Overview of the calculated density, volume per atom and effective electron mass of crystals of space group Cm

Calculations with PBE+D3(BJ), carried out in VASP, provided the density, volume per atom and effective electron mass of the 9 crystals of space group Cm given in the table.

| crystal | density (g/cm³) | volume per atom (Å³) | electron mass (mₑ) |
|---|---|---|---|
| W3MoS8 | 7.2 | 17.3 | 0.609 |
| Ga4TeSe3 | 5.2 | 25.9 | 0.106 |
| Al6Sb3As2P | 3.9 | 25.4 | 0.125 |
| Be2IBr3 | 3.7 | 28.5 | 0.568 |
| Sn4Se5S3 | 5.4 | 24.7 | 0.401 |
| In4TeSeS2 | 5.1 | 29.5 | 0.106 |
| Be2I3Br | 4.2 | 31.9 | 0.905 |
| Sb4TeSe3S2 | 5.8 | 26.2 | 0.245 |
| Mg2BrCl3 | 2.8 | 23.3 | 0.354 |

A systematic dependence of the density on the volume per atom cannot be identified from these data. The density is given by the mean atomic mass divided by the volume per atom. With the mass in u and the volume in Å³, multiplication by 1.6605 gives the density in g/cm³.